Crystals with the cubic perovskite structure: lattice parameter a, minimum direct gap, shear modulus and Debye temperature

This table gives calculated values of the lattice parameter a, minimum direct gap, shear modulus and Debye temperature for 8 crystals with the cubic perovskite structure, with every calculation done in Quantum ESPRESSO 7.5 at the PBEsol level.

```
crystal   a (Å)  minimum direct gap (eV)  shear modulus (GPa)  elastic Debye temperature (K)
CsSnI3   6.1615                      0.2                 8.29                          125.8
CsCaF3   4.4905                      7.1                29.17                          331.8
RbCaF3   4.4347                      6.6                28.23                          364.3
KCaF3    4.4030                      6.4                26.85                          410.3
KMgF3    3.9878                      7.4                47.08                          546.7
LiZnF3   3.9670                      5.4                27.76                          410.0
BaSiO3   3.7884                      1.6               135.61                          678.5
LiSrH3   3.7498                      2.7                50.65                          602.4
```

The two ends of the range of shear modulus are BaSiO3, with the highest shear modulus of 135.61 GPa, and CsSnI3, with the lowest shear modulus of 8.29 GPa. The shear modulus and the Debye temperature appear to be linked, since a higher shear modulus generally comes with a higher Debye temperature in this set. CsCaF3 does not follow this trend, however: its shear modulus is higher than that of KCaF3 (29.17 GPa against 26.85 GPa), yet its Debye temperature, 331.8 K, is lower than the 410.3 K of KCaF3.